# Crystals of space group Cm: bulk modulus and Debye temperature from calculation

Unnamed-code calculations at the PBE level supplied the bulk modulus and Debye temperature of the 11 crystals of space group Cm collected here.

| crystal | bulk modulus (GPa) | elastic Debye temperature (K) |
|---|---|---|
| Sn4Se5S3 | 33 | 226.39 |
| Al3In3Bi3AsP2 | 45 | 221.55 |
| AlInSbP | 54 | 284.76 |
| Al6Sb3AsP2 | 60 | 349.85 |
| AlGaIn2P4 | 69 | 361.40 |
| Ga5InP6 | 73 | 396.02 |
| Al2GaB3P6 | 102 | 651.42 |
| YGaIn2N4 | 122 | 368.71 |
| AlGaIn4N6 | 138 | 450.24 |
| Ti3VO8 | 171 | 576.09 |
| ScAlGa2N4 | 208 | 734.68 |

A higher Debye temperature generally goes with a higher bulk modulus here, although individual crystals may not follow it. One pair that goes against it is Al2GaB3P6 and AlGaIn4N6. Although Al2GaB3P6 has the higher Debye temperature, 651.42 K compared with 450.24 K, its bulk modulus of 102 GPa is lower than the 138 GPa of AlGaIn4N6.

A calculation can describe a crystal without showing that it can be made. Some of the crystals here exist only on paper.